### Point defects in crystals that contain titanium and their change in volume per atom and distance to the site's neighbours

Here are 17 point defects in crystals that contain titanium. The columns show change in volume per atom and distance to the site's neighbours. These are calculated values. The method is CHGNet 0.3.0, and the program is the chgnet package.

| crystal | crystal structure | defect | change in volume (%) | mean distance to neighbours (Å) |
|---|---|---|---|---|
| Ti5Sn3 | P6_3/mcm | Hf-doped, cell of 32 atoms | 1.0 | 3.245 |
| Ti2AlC | P6_3/mmc | 12.5% Zn | -0.1 | 2.975 |
| TiAlAs | Fdd2 | Hf-doped, +2.4% biaxial strain in the (001) plane, cell of 24 atoms | 0.6 | 2.880 |
| TiCo2 | cubic Laves | 25% Zr | 3.9 | 2.861 |
| BaTiGe | P4/nmm | 25% In, −1.6% biaxial strain in the (001) plane | 2.0 | 2.854 |
| Cs2TiPCl | P-6m2 | Se-doped, cell of 35 atoms | -1.6 | 2.735 |
| TiSi2 | Cmcm | 6.25% Ga, +1.5% biaxial strain in the (010) plane | 0.7 | 2.669 |
| ZrHf2TiO8 | Pm | 6.25% N | 0.5 | 2.433 |
| TiTaC2 | R-3m | 7.14% S | 2.8 | 2.419 |
| ZrTi2CN2 | P3m1 | 25% B | 2.9 | 2.273 |
| TiN | rock salt | 12.5% Pd | 1.7 | 2.216 |
| Ti2C | Fd-3m | 25% B | 2.4 | 2.195 |
| Ti3NbN4 | R-3m | W-doped, cell of 32 atoms | -0.3 | 2.195 |
| Li5TiAs2N | P4/mmm | V-doped, cell of 36 atoms | -0.9 | 1.972 |
| Ti2CoNiO6 | R3 | Al-doped, cell of 40 atoms | -1.1 | 1.961 |
| PbTiO3 | P4mm | 25% Al | -0.9 | 1.842 |
| TiO2 | Pnma | 6.25% N | 2.9 | 1.795 |

The top value of the distance to the site's neighbours belongs to Hf-doped Ti5Sn3: 3.245 Å. The bottom value belongs to TiO2 with 6.25% N: 1.795 Å. Compare the change in volume per atom with the distance to the site's neighbours. No clear pattern appears. Group the crystals by whether they contain oxygen. The 4 that do average 2.008 Å in distance to the site's neighbours. The others average 2.576 Å.